### Computed values of density and Young's modulus for crystals of space group P-4m2

Calculations with r2SCAN in VASP were carried out for 20 crystals of space group P-4m2. The table gives the resulting density and Young's modulus. The column for mean atomic mass requires no calculation of the kind described above. It is determined by the formula.

```
crystal     density (g/cm³)  Young's modulus (GPa)  mean atomic mass (u)
CsKMgSe2              3.437                  23.26                  70.9
GaBP2                 3.780                 218.14                  35.6
In3CuP2Te2            5.391                  70.92                  90.6
TlCuSe2               6.865                  50.10                 106.5
CsYCdN2               4.848                  41.86                  72.4
SiGe2Pb               6.074                  88.55                  95.1
Al2GaInP4             3.478                 120.45                  45.3
GaBAs2                5.322                 176.61                  57.6
AgInTe2               5.830                  38.17                 119.5
AlTlSb2               5.947                  59.62                 118.7
GaAgTe2               5.857                  45.41                 108.2
GaBN2                 5.348                 446.62                  27.1
In4Sb3P               5.437                  62.53                 106.9
CdHgS2                6.063                  43.41                  94.3
GaBSb2                5.798                 121.87                  81.0
Cd2TeSe               5.599                  39.45                 107.8
CuInS2                4.746                  73.52                  60.6
ScInN2                5.172                 128.62                  46.9
GaAlN2                4.746                 297.51                  31.2
Ge3Sn                 5.412                 102.20                  84.1
```

On the whole, the mean atomic mass is lower where the Young's modulus is higher, though the tendency is not strict. In4Sb3P and CsKMgSe2 run against this tendency. In4Sb3P has the higher Young's modulus of the two (62.53 GPa against 23.26 GPa), yet its mean atomic mass is higher (106.9 u against 70.9 u). Of the crystals in the table, GaBN2 has the highest Young's modulus (446.62 GPa) and CsKMgSe2 the lowest (23.26 GPa). Taking the 4 crystals that contain boron as a group gives a mean Young's modulus of 240.81 GPa, compared with 80.35 GPa for the rest of the table.